### Results for crystals that contain cobalt: Young's modulus and density

For 10 crystals that contain cobalt, the Young's modulus and density were calculated in UPET with PET-OMat-S, and the table collects the results.

```
crystal,structure,Young's modulus (GPa),density (g/cm³)
FeCoNi2Pt4,Pmmm,266,15.909
TaCo6W,P-6m2,318,12.690
CoRu7,Amm2,419,11.871
Co6AgIr,P-6m2,184,11.096
Fe2Co3Ge,P-3m1,188,8.565
Co8As3P,Pm,147,8.562
VCo2SiGe,Cmcm,93,6.822
BeAlCo2,Heusler,271,6.223
CoSi2,I4/mmm,125,5.275
Al8CoCu2Rh,P422,41,4.705
```

At the top of the range in density stood FeCoNi2Pt4 with 15.909 g/cm³, and at the bottom Al8CoCu2Rh with 4.705 g/cm³. Where the density was higher, the Young's modulus was usually higher too. A counterexample was Co6AgIr compared with BeAlCo2. Its density of 11.096 g/cm³ exceeded the 6.223 g/cm³ of BeAlCo2, but its Young's modulus of 184 GPa was lower than the 271 GPa of BeAlCo2.